For 8 crystals with the half-Heusler structure, the Fermi velocity, band gap, lattice parameter a and formation energy were calculated with r2SCAN, using VASP, and are collected in the following table.

<table>
<tr><th>crystal</th><th>mean Fermi velocity (×10⁵ m/s)</th><th>band gap (eV)</th><th>a (Å)</th><th>formation energy (eV/atom)</th></tr>
<tr><td>HfZnSb</td><td>3.1</td><td>0.0</td><td>6.607</td><td>0.392</td></tr>
<tr><td>MgAgBi</td><td>8.3</td><td>0.0</td><td>6.669</td><td>−0.141</td></tr>
<tr><td>TiNiSb</td><td>2.7</td><td>0.0</td><td>5.914</td><td>−0.561</td></tr>
<tr><td>InNiSb</td><td>7.5</td><td>0.0</td><td>6.223</td><td>−0.191</td></tr>
<tr><td>InNiBi</td><td>7.8</td><td>0.0</td><td>6.384</td><td>−0.039</td></tr>
<tr><td>AlCoNi</td><td>2.1</td><td>0.0</td><td>5.464</td><td>0.058</td></tr>
<tr><td>IrMoSi</td><td>3.9</td><td>0.0</td><td>5.830</td><td>−0.336</td></tr>
<tr><td>MgAuSn</td><td>10.4</td><td>0.0</td><td>6.436</td><td>−0.481</td></tr>
</table>

Of all crystals listed, HfZnSb has the highest formation energy, at 0.392 eV/atom, and TiNiSb the lowest, at −0.561 eV/atom. No clear tendency is found when the Fermi velocity is compared with the formation energy in this set.